The table gives the Debye temperature and maximum zone-centre phonon frequency without LO shift calculated for 9 crystals that contain palladium. The calculations were performed with CP2K at the PBEsol level.

```
crystal	structure	elastic Debye temperature (K)	max. phonon at Γ, no LO shift (cm⁻¹)
PdPb2O3	Immm	238.94	585
Ni2Pd2Si3Ge	Pm	422.93	410
TiPdGe	half-Heusler	355.48	248
AlPd	CsCl type	365.19	239
Pd3Se2	R32	254.37	226
PdPt	P4/mmm	289.84	222
AuPd2Sn	P4/mmm	224.33	174
AuPdSn8	C222	181.79	151
PdSn2	fluorite	191.23	135
```

The highest maximum zone-centre phonon frequency without LO shift in the table is found for PdPb2O3 (585 cm⁻¹), and the lowest for PdSn2 (135 cm⁻¹). A higher maximum zone-centre phonon frequency without LO shift is generally accompanied by a higher Debye temperature, although the trend is not strict. A deviation is observed for PdPb2O3 compared with AlPd. Its maximum zone-centre phonon frequency without LO shift is higher (585 cm⁻¹ against 239 cm⁻¹), but its Debye temperature (238.94 K) is lower than that of AlPd (365.19 K). The mean maximum zone-centre phonon frequency without LO shift amounts to 153 cm⁻¹ for the 3 crystals that contain tin and to 322 cm⁻¹ for the others.